### Calculated shear modulus and formation energy of crystals that contain germanium

Calculations with LDA, run in VASP, provide the shear modulus and formation energy of the 12 crystals that contain germanium listed below.

\begin{tabular}{lrrr}
\hline
crystal & structure & shear modulus (GPa) & formation energy (eV/atom) \\
\hline
HfSi4GeN8 & R3m & 181.28 & -1.15 \\
ZrHfSiGeO8 & I-4m2 & 100.05 & -3.29 \\
SiGeO4 & Cmmm & 173.27 & -2.61 \\
SiGeSn2 & Pmm2 & 33.51 & 0.11 \\
HfGeO4 & I-4m2 & 61.98 & -2.91 \\
TiGeO3 & cubic perovskite & 93.35 & -2.36 \\
Si4GeSn5 & Imm2 & 38.91 & 0.11 \\
SiGeSn2O8 & Immm & 120.27 & -2.25 \\
RuGe & CsCl type & 86.04 & -0.29 \\
GeSn & zinc blende & 32.75 & 0.03 \\
Zn2SiGeP4 & I-4 & 55.88 & -0.27 \\
LaGe3 & Cu3Au type & 47.58 & -0.51 \\
\hline
\end{tabular}

Among the crystals in the table, HfSi4GeN8 has the highest shear modulus, at 181.28 GPa, while GeSn has the lowest, at 32.75 GPa. A higher shear modulus is usually accompanied by a lower formation energy in this table. Not every pair follows the trend. HfSi4GeN8, whose shear modulus is higher than that of HfGeO4 (181.28 GPa versus 61.98 GPa), has a formation energy of -1.15 eV/atom, which is higher than the -2.91 eV/atom found for HfGeO4.